In the table below, 6 crystals that contain selenium are listed together with their mean nearest-neighbour distance, shear modulus and transverse speed of sound, which were calculated with r2SCAN+D3(BJ) using the unnamed plane-wave code.

| crystal | structure | mean nearest-neighbour distance (Å) | shear modulus (GPa) | transverse speed of sound (km/s) |
|---|---|---|---|---|
| TeSe | C2 | 2.61 | 13 | 1.51 |
| CdSe | wurtzite | 2.64 | 14 | 1.60 |
| ScGaAu2Se4 | P-3m1 | 2.45 | 15 | 1.47 |
| PdTeSe | P3m1 | 2.61 | 20 | 1.59 |
| ZrSe2 | I4_1/amd | 2.66 | 34 | 2.53 |
| ZrSe2 | P2_1/c | 2.67 | 35 | 2.43 |

The shear modulus ranges from 13 GPa for TeSe to 35 GPa for ZrSe2 (P2_1/c). For most entries, a higher shear modulus is accompanied by a higher transverse speed of sound. An exception is found in ScGaAu2Se4 and TeSe: ScGaAu2Se4 has the higher shear modulus of the two (15 GPa against 13 GPa), yet its transverse speed of sound is lower than that of TeSe (1.47 km/s against 1.51 km/s).